**Calculated density of states near the Fermi level and maximum atomic spin moment of films that contain iron**

Here 16 films that contain iron are set out with their density of states near the Fermi level and maximum atomic spin moment. None of these figures is measured: each was computed with PBE in GPAW 26.7.0.

\begin{tabular}{lrrrr}
\hline
crystal & crystal structure & film & DOS within 0.2 eV of the Fermi level (states/eV per atom) & max. spin moment of an atom (μB) \\
\hline
FeCo2(0001) & – & 12 Å, Co at the surface & 1.21 & 2.4 \\
Fe3Si(110) & Fm-3m & 4.0 Å & 1.08 & 2.7 \\
Fe2CoNi2(001) & – & 13 Å, Co at the surface & 1.02 & 2.7 \\
FeRh(110) & CsCl type & 17.0 Å & 0.93 & 3.2 \\
FeCoNi(11-20) & P3m1 & 10.0 Å & 0.93 & 2.8 \\
Fe2W3(110) & – & 11 Å, Fe at the surface & 0.87 & 2.4 \\
FeCoPd(100) & I4mm & 7.2 Å & 0.87 & 3.0 \\
FeCoB(010) & Ima2 & 5.0 Å & 0.85 & 2.6 \\
FeMoAs2(100) & Pmn2\_1 & 6.7 Å & 0.82 & 2.3 \\
FeNi(101) & P4/mmm & 12.3 Å & 0.81 & 2.8 \\
Fe4Co(0001) & R-3m & 4.1 Å & 0.81 & 2.8 \\
ZnFeNiSn(110) & P4mm & 4.3 Å & 0.80 & 2.5 \\
MnFeNi2(110) & Pmmm & 8.3 Å & 0.70 & 3.6 \\
KFe2As2(101) & I4/mmm & 3.6 Å & 0.66 & 2.1 \\
TaFeN2(11-20) & P-6m2 & 4.4 Å & 0.60 & 3.1 \\
SrMgFeO4(001) & – & 12 Å, Mg at the surface & 0.18 & 2.6 \\
\hline
\end{tabular}

No crystal in the table exceeds the maximum atomic spin moment of MnFeNi2(110), which is 3.6 μB, and none falls below that of KFe2As2(101), which is 2.1 μB. In this table there is no clear relation between the maximum atomic spin moment and the density of states near the Fermi level.